**Lattice parameter b and bulk modulus of crystals of space group Pmmm that contain palladium**

This page collects 13 crystals of space group Pmmm that contain palladium together with their lattice parameter b and bulk modulus, which we calculated with EAM using LAMMPS 22 Jul 2025.

```
crystal,b (Å),bulk modulus (GPa)
Fe2Ni5Pd,3.6088,151
FeCoNiPd,3.6562,155
Fe3Ni7PdPt,3.6708,162
Fe2Co3Pd3,3.7445,177
Co3Ni7PdPt,3.6287,181
FePd3,3.7978,195
CoCuPdPt,3.7529,199
AuPd3Pt,3.9106,201
Fe2Ni2PdPt3,3.7782,204
FeCoPdPt,3.7813,209
CoNiPdPt,3.7851,210
FePd2Pt3,3.8428,257
PdPt3,3.9093,282
```

As a rule of thumb for this table, a larger lattice parameter b goes along with a higher bulk modulus, though not in every case. The tendency does not hold for FePd3 and Fe2Ni2PdPt3. Although the lattice parameter b of FePd3 is larger (3.7978 Å against 3.7782 Å), its bulk modulus is lower than that of Fe2Ni2PdPt3 (195 GPa against 204 GPa). Likewise, AuPd3Pt has a larger lattice parameter b than CoNiPdPt, with 3.9106 Å against 3.7851 Å, and still its bulk modulus of 201 GPa is lower than the 210 GPa found for CoNiPdPt. Averaged over the 9 crystals that contain platinum, the bulk modulus is 212 GPa, compared with 170 GPa for the rest. Of all the crystals in the table, PdPt3 has the highest bulk modulus at 282 GPa, while Fe2Ni5Pd has the lowest at 151 GPa.